### Crystals of space group Cm: minimum optical phonon frequency, formation energy and maximum zone-centre phonon frequency without LO shift

Table lists 10 crystals of space group Cm with minimum optical phonon frequency, formation energy and maximum zone-centre phonon frequency without LO shift, calculated with PBE in the unnamed plane-wave code.

| crystal | min. optical phonon at Γ (cm⁻¹) | formation energy (eV/atom) | max. phonon at Γ, no LO shift (cm⁻¹) |
|---|---|---|---|
| Ga4SbAs2P | 51 | −0.287 | 331.10 |
| TaNb2P3 | 115 | −1.013 | 405.63 |
| Al3InO6 | 119 | −2.560 | 781.49 |
| Y2GeSnO7 | 80 | −2.512 | 842.19 |
| SiC11 | 318 | 0.296 | 1264.07 |
| In4SbAs2P | 37 | −0.186 | 286.59 |
| Zn4Te2SeS | 47 | −0.582 | 273.94 |
| CdPb3TeSe3 | 20 | −0.474 | 150.73 |
| Al4SbAs2P | 63 | −0.409 | 399.74 |
| Ga3InN4 | 105 | −0.253 | 641.92 |

Range of maximum zone-centre phonon frequency without LO shift: from 150.73 cm⁻¹ for CdPb3TeSe3 to 1264.07 cm⁻¹ for SiC11. In most rows a higher maximum zone-centre phonon frequency without LO shift goes with a higher minimum optical phonon frequency. Exception: Y2GeSnO7 has the higher maximum zone-centre phonon frequency without LO shift (842.19 cm⁻¹ vs 405.63 cm⁻¹ for TaNb2P3), but its minimum optical phonon frequency is lower (80 cm⁻¹ vs 115 cm⁻¹). 4 crystals contain phosphorus. Their mean maximum zone-centre phonon frequency without LO shift is 355.76 cm⁻¹, against 659.06 cm⁻¹ for the rest. Group series Al4SbAs2P 399.74 cm⁻¹, Ga4SbAs2P 331.10 cm⁻¹, In4SbAs2P 286.59 cm⁻¹: maximum zone-centre phonon frequency without LO shift goes down at each step.